**Crystals that contain silicon: band gap, volume per atom, minimum optical phonon frequency and maximum zone-centre phonon frequency without LO shift**

For this report, 11 crystals that contain silicon were studied. Their band gap, volume per atom, minimum optical phonon frequency and maximum zone-centre phonon frequency without LO shift, as calculated with r2SCAN in the unnamed plane-wave code, are shown in the table.

```
crystal       structure  band gap (eV)  volume per atom (Å³)  min. optical phonon at Γ (cm⁻¹)  max. phonon at Γ, no LO shift (cm⁻¹)
CdSiBi2           I-42d          0.000                33.640                            17.26                                 297.7
NaCdAgSiS4          I-4          1.917                23.140                            42.32                                 517.0
ZnAu2SiSe2S2         C2          1.020                22.325                            41.29                                 455.8
SiGe             P2_1/m          0.706                21.362                            89.54                                 492.8
LaRh3Si2         P6/mmm          0.000                16.597                            62.02                                 393.6
Ta2SiGe            Pmmm          0.000                16.142                           -95.03                                 360.2
NbWSi3Ge           P4mm          0.000                14.373                           145.37                                 414.6
Ag2SiO3            Pmmn          0.292                12.809                            40.08                                1098.5
CrSi2            P6_422          0.574                11.576                           209.33                                 492.4
Hf3SiO8            Immm          3.333                11.300                            58.09                                 848.6
CdSiO3              R-3          3.103                10.340                           123.04                                 788.7
```

Among these crystals, the maximum zone-centre phonon frequency without LO shift is highest for Ag2SiO3 (1098.5 cm⁻¹) and lowest for CdSiBi2 (297.7 cm⁻¹). On the whole, the maximum zone-centre phonon frequency without LO shift tends to be higher where the band gap is larger.

NaCdAgSiS4 departs from this tendency: its band gap is larger than that of Ag2SiO3 (1.917 eV against 0.292 eV), yet its maximum zone-centre phonon frequency without LO shift is lower (517.0 cm⁻¹ against 1098.5 cm⁻¹). A mean maximum zone-centre phonon frequency without LO shift of 911.9 cm⁻¹ is found for the 3 crystals that contain oxygen, while the other crystals have a mean of 428.0 cm⁻¹. The table uses negative numbers to mark imaginary phonon frequencies. When such a frequency appears, the structure cannot be stable in this form.